This table holds mean nearest-neighbour distance, surface energy, ionisation energy and minimum direct gap of 16 films that contain lead, each computed with PBEsol using GPAW 26.7.0.

| crystal | crystal structure | film | mean nearest-neighbour distance (Å) | surface energy (J/m²) | ionisation energy (eV) | minimum direct gap (eV) |
|---|---|---|---|---|---|---|
| PbCl2(110) | fluorite | 9.8 Å | 2.77 | 0.16 | 6.717 | 3.6 |
| PbF2(111) | fluorite | 17.0 Å | 2.48 | 0.22 | 6.512 | 4.2 |
| PbBrF(100) | P4/nmm | 8.3 Å | 2.54 | 0.24 | 6.449 | 3.3 |
| YVPb2O6(010) | Amm2 | 12.4 Å | 1.97 | 0.62 | 6.155 | 2.1 |
| CsPbBr3(010) | Pnma | 6.8 Å | 2.98 | 0.19 | 5.855 | 3.4 |
| Cd2PbS3(100) | Imm2 | 4.2 Å | 2.48 | 0.27 | 5.602 | 2.5 |
| CdPbO2(010) | P2_1/m | 8.0 Å | 2.12 | 0.45 | 5.201 | 2.2 |
| Cd2Pb3Te5(100) | C2/m | 19.2 Å | 2.95 | 0.37 | 4.878 | 0.7 |
| Pb2SeS(11-20) | R-3m | 4.2 Å | 2.72 | 0.26 | 4.845 | 1.8 |
| GePbSeS(100) | Pmn2_1 | 4.0 Å | 2.64 | 0.25 | 4.764 | 1.4 |
| Pb3Te2Se(10-10) | P-3m1 | 7.7 Å | 2.95 | 0.42 | 4.707 | 0.6 |
| SnPbTeSe(11-20) | R3m | 4.4 Å | 2.80 | 0.26 | 4.667 | 1.1 |
| SnPb2Se3(11-20) | P-3m1 | 4.3 Å | 2.77 | 0.26 | 4.631 | 1.4 |
| SnPbTeS(11-20) | R3m | 8.6 Å | 2.74 | 0.30 | 4.534 | 0.9 |
| ZnPbPF(100) | P4/nmm | 4.0 Å | 2.30 | 0.47 | 4.499 | 1.4 |
| PbSe(001) | rock salt | 18.5 Å | 2.90 | 0.24 | 4.444 | 0.6 |

Crystals with a larger minimum direct gap mostly have a higher ionisation energy. The comparison between SnPb2Se3(11-20) and Cd2Pb3Te5(100) breaks the pattern. The minimum direct gap is 1.4 eV for SnPb2Se3(11-20) and 0.7 eV for Cd2Pb3Te5(100), but the ionisation energy of SnPb2Se3(11-20), 4.631 eV, is lower than the 4.878 eV found for Cd2Pb3Te5(100). Pb3Te2Se(10-10) and ZnPbPF(100) give one more exception. Although the minimum direct gap of ZnPbPF(100) is larger (1.4 eV compared with 0.6 eV), the ionisation energy of ZnPbPF(100) is lower: 4.499 eV compared with 4.707 eV for Pb3Te2Se(10-10). Crystals that contain selenium, 6 in all, show a mean ionisation energy of 4.676 eV. For the others the mean is 5.640 eV. PbCl2(110) has the highest ionisation energy (6.717 eV), PbSe(001) the lowest (4.444 eV).